Below are 8 crystals of space group P3m1 with their band gaps. The values come from calculations with SCAN, run in GPAW 26.7.0. The structures come from an earlier relaxation with PBEsol. Note on the mean atomic mass: it is taken from the formula. It was not calculated.

```
crystal     mean atomic mass (u)  band gap (eV)
In3SbAsP                    95.4            0.0
AlIn2SbAs2                  88.0            0.0
Si2Ge4SnPb                  84.1            0.0
Al2Ga4As5P                  61.5            1.1
WSiC2                       59.0            0.0
GaIn2N3                     56.9            0.2
AlGa2P3                     43.2            1.9
InAlN2                      42.5            1.3
```

Crystals with a higher mean atomic mass mostly have a smaller band gap. Al2Ga4As5P is an exception. Its mean atomic mass is higher than that of WSiC2 (61.5 u against 59.0 u). But its band gap is larger: 1.1 eV against 0.0 eV. The mean band gap is 1.1 eV for the crystals that contain aluminium. There are 4 of them. The mean for all other crystals is 0.1 eV.